Calculations with r2SCAN in VASP were carried out for 10 crystals that contain phosphorus. The table gives the resulting mean nearest-neighbour distance, effective electron mass and minimum direct gap.

```
crystal	mean nearest-neighbour distance (Å)	electron mass (mₑ)	minimum direct gap (eV)
In5As2P3 (C2)	2.575	0.046	0.6
BaCd2AsP (P4mm)	2.770	0.239	0.8
In5AsP4 (Cm)	2.565	0.059	0.8
In5AsP4 (I-4m2)	2.568	0.059	0.8
Al5Sb2P3 (R3m)	2.428	0.345	1.0
Ga2In3P5 (I-4m2)	2.465	0.100	1.3
Ga4AsP3 (I-42m)	2.370	0.358	1.8
Al2InAsP2 (P3m1)	2.420	0.344	2.2
BaHfP2O8 (P-3m1)	1.685	0.732	5.3
GaPO4 (P3_121)	1.580	0.502	5.5
```

A larger minimum direct gap generally goes together with a smaller mean nearest-neighbour distance in this table. BaCd2AsP and In5As2P3 run against this tendency. BaCd2AsP has the larger minimum direct gap of the two (0.8 eV against 0.6 eV), yet its mean nearest-neighbour distance is larger (2.770 Å against 2.575 Å).